The table lists the defect formation energy, maximum shift of a host atom and outward shift of the neighbours of 9 point defects in crystals that contain titanium, as calculated with LDA in VASP.

| crystal | crystal structure | defect | defect formation energy (eV) | max. shift of a host atom (Å) | mean outward shift of neighbours (Å) |
|---|---|---|---|---|---|
| HfTi2VO8 | Cmmm | O vacancy (next to 1 Hf and 2 Ti), cell of 23 atoms | 5.159 | 0.42 | 0.3 |
| Hf2TiNbO8 | Pmmm | O vacancy (next to 2 Hf and 1 Nb), cell of 35 atoms | 7.223 | 0.26 | -0.1 |
| TiVSi4 | P2/c | Si vacancy (next to 5 Si, 2 Ti and 3 V), cell of 23 atoms | 2.355 | 0.24 | -0.1 |
| Ba2SrTi3O9 | P4mm | O vacancy (site 6 of 6), cell of 29 atoms | 5.494 | 0.22 | 0.2 |
| TiNi5 | F-43m | Ni vacancy (6-fold site), cell of 23 atoms | 1.476 | 0.18 | -0.1 |
| HfTi2N2O | I4mm | Ti-on-Hf antisite, cell of 30 atoms | -0.125 | 0.07 | 0.0 |
| TiMnCo2 | Heusler | Co-on-Mn antisite, cell of 32 atoms | 0.186 | 0.05 | 0.0 |
| ZrHf2TiSi8 | Pm | Ti-on-Hf antisite (site 2 of 2), cell of 24 atoms | 0.102 | 0.05 | 0.0 |
| Ti2TaRu3 | P4/mmm | Ta-on-Ti antisite, cell of 24 atoms | 1.067 | 0.03 | 0.0 |

Crystals with a higher defect formation energy tend to have a larger maximum shift of a host atom as well. An exception is formed by the Ta-on-Ti antisite in Ti2TaRu3 and the Ti-on-Hf antisite in HfTi2N2O: the defect formation energy of the Ta-on-Ti antisite in Ti2TaRu3 (1.067 eV) is higher than that of the Ti-on-Hf antisite in HfTi2N2O (-0.125 eV), yet its maximum shift of a host atom (0.03 Å) is smaller than that of the Ti-on-Hf antisite in HfTi2N2O (0.07 Å).